### Calculated mean nearest-neighbour distance and bulk modulus of crystals that contain oxygen

For 14 crystals that contain oxygen, the mean nearest-neighbour distance and bulk modulus given here were calculated with PBEsol, using SIESTA 5.4.2.

| crystal | mean nearest-neighbour distance (Å) | bulk modulus (GPa) |
|---|---|---|
| SnSiO4 (Pc) | 1.754 | 34.60 |
| InAgO (C2/c) | 2.168 | 56.53 |
| Bi4PClO4 (C2/m) | 2.437 | 68.07 |
| LiTaO3 (R-3) | 1.956 | 88.03 |
| CdO (wurtzite) | 2.189 | 101.01 |
| InAgO2 (R-3m) | 2.105 | 120.49 |
| Mg3ZnO4 (P-43m) | 1.988 | 124.11 |
| MgIn4CdO8 (F-43m) | 2.146 | 140.98 |
| MgCd3O4 (Pm-3m) | 2.315 | 141.26 |
| BaZr2PbO6 (Pmm2) | 2.190 | 146.24 |
| ZnBe2CdO4 (Pm) | 1.751 | 156.92 |
| LiTaO2 (P6_3/mmc) | 2.113 | 171.48 |
| HfSnO4 (Cmmm) | 2.080 | 200.94 |
| MgTaO3 (cubic perovskite) | 2.147 | 209.78 |

With 209.78 GPa, MgTaO3 shows the highest bulk modulus of the set, while SnSiO4, with 34.60 GPa, shows the lowest. Comparing the mean nearest-neighbour distance with the bulk modulus across the table reveals no evident trend. Although the mean nearest-neighbour distance of InAgO (2.168 Å) is close to that of BaZr2PbO6 (2.190 Å), their bulk modulus values, 56.53 GPa and 146.24 GPa, are distinctly different.